# Values of c-axis thermal expansion coefficient at 300 K, maximum zone-centre phonon frequency without LO shift and heat capacity at 300 K for crystals of three elements

The following 6 crystals of three elements are shown with c-axis thermal expansion coefficient at 300 K, maximum zone-centre phonon frequency without LO shift and heat capacity at 300 K. The calculations used PET-OMAD-S and were run in UPET 0.3.1.

```json
[
  {"crystal": "KLiTe", "structure": "P6_3/mmc", "c-axis thermal expansion coefficient at 300 K (×10⁻⁶/K)": 66.47, "max. phonon at Γ, no LO shift (cm⁻¹)": 336.89, "isobaric heat capacity at 300 K (J/(K·mol of atoms))": 24.7},
  {"crystal": "BaLiBi", "structure": "P6_3/mmc", "c-axis thermal expansion coefficient at 300 K (×10⁻⁶/K)": -20.10, "max. phonon at Γ, no LO shift (cm⁻¹)": 315.01, "isobaric heat capacity at 300 K (J/(K·mol of atoms))": 23.8},
  {"crystal": "Al3BAs4", "structure": "R3m", "c-axis thermal expansion coefficient at 300 K (×10⁻⁶/K)": 1.57, "max. phonon at Γ, no LO shift (cm⁻¹)": 618.58, "isobaric heat capacity at 300 K (J/(K·mol of atoms))": 21.5},
  {"crystal": "TiTaN2", "structure": "P-3m1", "c-axis thermal expansion coefficient at 300 K (×10⁻⁶/K)": 4.63, "max. phonon at Γ, no LO shift (cm⁻¹)": 497.15, "isobaric heat capacity at 300 K (J/(K·mol of atoms))": 19.6},
  {"crystal": "HfTa3C4", "structure": "P4/mmm", "c-axis thermal expansion coefficient at 300 K (×10⁻⁶/K)": 5.16, "max. phonon at Γ, no LO shift (cm⁻¹)": 658.23, "isobaric heat capacity at 300 K (J/(K·mol of atoms))": 18.6},
  {"crystal": "ScAl2N3", "structure": "P3m1", "c-axis thermal expansion coefficient at 300 K (×10⁻⁶/K)": 1.03, "max. phonon at Γ, no LO shift (cm⁻¹)": 766.22, "isobaric heat capacity at 300 K (J/(K·mol of atoms))": 16.7}
]
```

The maximum zone-centre phonon frequency without LO shift is highest for ScAl2N3 (766.22 cm⁻¹) and lowest for BaLiBi (315.01 cm⁻¹). Crystals with a higher heat capacity at 300 K mostly have a lower maximum zone-centre phonon frequency without LO shift. Not every pair fits. For KLiTe the heat capacity at 300 K is 24.7 J/(K·mol of atoms), for BaLiBi it is 23.8 J/(K·mol of atoms), so KLiTe has the higher heat capacity at 300 K. Its maximum zone-centre phonon frequency without LO shift, 336.89 cm⁻¹, is still higher than that of BaLiBi, 315.01 cm⁻¹.